### Band gap, volume per atom and density across crystals of space group Pmm2 that contain boron

This table covers 6 crystals of space group Pmm2 that contain boron. Their band gap, volume per atom and density were calculated in VASP at the LDA level.

<table>
<tr><th>crystal</th><th>band gap (eV)</th><th>volume per atom (Å³)</th><th>density (g/cm³)</th></tr>
<tr><td>Al2B2AsPN2</td><td>0.000</td><td>14.439</td><td>3.012</td></tr>
<tr><td>InB3PN3</td><td>0.148</td><td>11.885</td><td>3.846</td></tr>
<tr><td>AlB3PN3</td><td>1.362</td><td>10.920</td><td>2.517</td></tr>
<tr><td>Al3B5N8</td><td>2.482</td><td>10.318</td><td>2.485</td></tr>
<tr><td>Al2B2PN3</td><td>0.000</td><td>9.327</td><td>3.306</td></tr>
<tr><td>FeCoNi2B4</td><td>0.000</td><td>7.556</td><td>7.566</td></tr>
</table>

AlB3PN3 and Al3B5N8 have nearly the same density (2.517 g/cm³ and 2.485 g/cm³) but clearly different band gaps (1.362 eV and 2.482 eV). On the whole, entries whose density is higher show a smaller band gap. InB3PN3 runs against this trend: its density is higher than that of Al2B2AsPN2 (3.846 g/cm³ against 3.012 g/cm³), yet its band gap, at 0.148 eV, is larger than the 0.000 eV of Al2B2AsPN2.